For 12 crystals that contain tellurium, the band gaps shown below come from calculations with PBE, run in VASP 6.6.1. The atoms sit where a prior relaxation with r2SCAN placed them. Unlike the other columns, the mean atomic mass needs no calculation, since the formula alone fixes it.

| crystal | structure | band gap (eV) | mean atomic mass (u) |
|---|---|---|---|
| Cu2Pt2Te3S | I4/mmm | 0.000 | 117 |
| Cd4TeS3 | Pm-3m | 0.000 | 84 |
| Ge4SnTe4Se | Cm | 0.431 | 100 |
| InMo3Te3 | P6_3/m | 0.000 | 112 |
| Hg6TeSe3S2 | P2 | 0.662 | 136 |
| Zn6TeSe3S2 | P2 | 0.458 | 68 |
| GeSnTeSe | R3m | 0.386 | 99 |
| Sc2GeTe2Se2 | I-4m2 | 0.406 | 82 |
| CaMgTe4 | P2_1/c | 1.404 | 96 |
| Pb2TeSe | R-3m | 0.600 | 155 |
| Pb6TeSe3S2 | P2 | 0.453 | 139 |
| Hg4Te3Se | I-42m | 0.000 | 158 |

Whatever connection there may be between mean atomic mass and band gap, it does not show up in these numbers. Although Pb2TeSe and Hg4Te3Se share nearly the same mean atomic mass (155 u and 158 u), they differ clearly in band gap, with 0.600 eV and 0.000 eV. Calculations with PBE generally underestimate band gaps compared with measurement.